### Crystals of two elements: density of states near the Fermi level, maximum zone-centre phonon frequency without LO shift, Fermi velocity and volume per atom

This table holds density of states near the Fermi level, maximum zone-centre phonon frequency without LO shift, Fermi velocity and volume per atom of 9 crystals of two elements. Each value is an RPBE result from VASP 6.6.1.

\begin{tabular}{lrrrrr}
\hline
crystal & structure & DOS within 0.2 eV of the Fermi level (states/eV per atom) & max. phonon at Γ, no LO shift (cm⁻¹) & mean Fermi velocity (×10⁵ m/s) & volume per atom (Å³) \\
\hline
TaC & rock salt & 0.33 & 527 & 9.362 & 11.4 \\
PtGe & zinc blende & 0.45 & 212 & 8.928 & 22.8 \\
MoGe2 & I4/mmm & 0.26 & 252 & 3.805 & 15.7 \\
TiH2 & I4/mmm & 0.44 & 1330 & 2.241 & 7.3 \\
VC & rock salt & 0.59 & 525 & 4.521 & 9.1 \\
PdTe2 & CdI2 type & 0.50 & 169 & 5.846 & 26.3 \\
HfSi & Cmmm & 0.48 & 304 & 5.085 & 18.1 \\
GePb & zinc blende & 0.21 & 160 & 7.530 & 34.8 \\
Ga2Pt & antifluorite & 0.44 & 155 & 9.408 & 18.6 \\
\hline
\end{tabular}

The maximum zone-centre phonon frequency without LO shift ranges from 155 cm⁻¹ for Ga2Pt to 1330 cm⁻¹ for TiH2. As a rule, where the maximum zone-centre phonon frequency without LO shift is higher, the volume per atom is smaller. Against the trend, PdTe2 has a higher maximum zone-centre phonon frequency without LO shift than Ga2Pt, 169 cm⁻¹ against 155 cm⁻¹, and a volume per atom that is larger, 26.3 Å³ against 18.6 Å³.